**Sheets that contain oxygen: calculated electron affinity, band gap and ionisation energy**

For 8 sheets that contain oxygen, the electron affinity, band gap and ionisation energy were calculated with PBE+D3 using GPAW, and the results are collected in the table below. The geometries used here were obtained from an earlier relaxation with PBE+D3(BJ).

```
crystal	form	electron affinity (eV)	band gap (eV)	ionisation energy (eV)
SnPbO2	4 layers	2.7	0.8	3.43
MgZnH4O4	3 layers	0.9	2.9	3.85
SnO	3 layers	3.7	0.4	4.11
Li2TeO3	2 layers	2.1	3.3	5.40
As2O3	2 layers	1.7	3.9	5.67
AlHO2	3 layers	1.2	4.5	5.73
Hg2SiO4	2 layers	4.0	2.7	6.70
CuAuO4F2	2 layers	6.0	1.0	6.99
```

Crystals with a larger electron affinity generally have a smaller band gap, although the trend is not without exceptions. As2O3 and MgZnH4O4 go against this tendency. As2O3 has the larger electron affinity (1.7 eV against 0.9 eV), yet its band gap is larger (3.9 eV against 2.9 eV). In terms of electron affinity, the extremes are CuAuO4F2 (6.0 eV) and MgZnH4O4 (0.9 eV).